## Computed values for films with (11-20) faces: density of states near the Fermi level and maximum atomic spin moment

Calculations with PBEsol in Quantum ESPRESSO give the density of states near the Fermi level and maximum atomic spin moment of the 11 films with (11-20) faces listed in the table below.

<table>
<tr><th>crystal</th><th>crystal structure</th><th>film</th><th>DOS within 0.2 eV of the Fermi level (states/eV per atom)</th><th>max. spin moment of an atom (μB)</th></tr>
<tr><td>MnZnO2(11-20)</td><td>P-6m2</td><td>5.3 Å</td><td>0.2</td><td>3.82</td></tr>
<tr><td>Cr3Te2Se(11-20)</td><td>P-6m2</td><td>5.7 Å</td><td>0.4</td><td>3.61</td></tr>
<tr><td>LiFeO2(11-20)</td><td>R-3m</td><td>8.4 Å</td><td>0.5</td><td>3.14</td></tr>
<tr><td>MnCrTe2(11-20)</td><td>P-3m1</td><td>8.2 Å</td><td>0.6</td><td>3.71</td></tr>
<tr><td>MnBi(11-20)</td><td>NiAs type</td><td>4.2 Å</td><td>0.7</td><td>3.49</td></tr>
<tr><td>NbMnAs2(11-20)</td><td>P-3m1</td><td>6.8 Å</td><td>0.8</td><td>3.40</td></tr>
<tr><td>CoCu(11-20)</td><td>R-3m</td><td>4.9 Å</td><td>1.0</td><td>1.87</td></tr>
<tr><td>FePt(11-20)</td><td>R-3m</td><td>6.7 Å</td><td>1.0</td><td>3.08</td></tr>
<tr><td>CoPd(11-20)</td><td>WC type</td><td>9.3 Å</td><td>1.2</td><td>2.05</td></tr>
<tr><td>CoRu(11-20)</td><td>R-3m</td><td>9.0 Å</td><td>1.4</td><td>1.66</td></tr>
<tr><td>CoNi(11-20)</td><td>WC type</td><td>3.7 Å</td><td>1.6</td><td>1.97</td></tr>
</table>

As a broad tendency, the crystals with the larger maximum atomic spin moment are those with the lower density of states near the Fermi level, but the tendency admits exceptions. Exceptions exist, and MnBi(11-20) and LiFeO2(11-20) provide one. Although MnBi(11-20) has the larger maximum atomic spin moment of the two, 3.49 μB against 3.14 μB, its density of states near the Fermi level of 0.7 states/eV per atom is higher than that of LiFeO2(11-20), 0.5 states/eV per atom.